All the values in the table below come from calculations, not measurements: r2SCAN in VASP 6.6.1 was used to work out the ionisation energy, mean nearest-neighbour distance and minimum direct gap of 15 films with (001) faces.

```
crystal       crystal structure                    film  ionisation energy (eV)  mean nearest-neighbour distance (Å)  minimum direct gap (eV)
RuTe2(001)                 Pa-3                   6.4 Å                     5.0                               2.5739                      0.6
OsS2(001)                  Pa-3                   8.4 Å                     5.0                               2.2396                      0.8
CdO(001)              rock salt                  14.1 Å                     5.0                               2.3582                      1.5
BaO(001)              rock salt                  13.7 Å                     3.2                               2.6572                      2.6
LuAgSe2(001)         P2_12_12_1                   6.7 Å                     6.5                               2.5570                      2.8
CaTiO3(001)                Pnma                  10.7 Å                     6.4                               1.9590                      3.1
ScNbO4(001)                P2/c                   5.1 Å                     7.1                               1.8946                      3.2
KTcO4(001)               I4_1/a                  12.6 Å                     7.9                               1.8889                      3.7
LaNbO4(001)              I4_1/a                   8.8 Å                     7.1                               1.9546                      4.4
CsI(001)                      –  8 Å, Cs at the surface                     5.6                               3.8222                      4.7
PbF2(001)                  Pnma                  15.3 Å                     6.5                               2.3965                      5.1
CaCl2(001)                 Pnnm                   8.2 Å                     7.5                               2.6459                      5.9
CsClO4(001)               F-43m                   8.1 Å                     7.5                               1.7528                      6.4
MgF2(001)                rutile                   4.5 Å                     7.9                               1.8859                      6.6
NaF(001)              rock salt                  11.4 Å                     7.2                               2.2828                      6.7
```

- Two crystals can share nearly the same ionisation energy and still differ in minimum direct gap: ScNbO4(001) has 7.1 eV and 3.2 eV, while NaF(001) has 7.2 eV and 6.7 eV.
- There is a tendency here: the higher the ionisation energy, the larger the minimum direct gap. It does not hold for every pair.
- Compare KTcO4(001) with NaF(001). Although KTcO4(001) has the higher ionisation energy of the two (7.9 eV and 7.2 eV), its minimum direct gap of 3.7 eV is smaller than the 6.7 eV of NaF(001).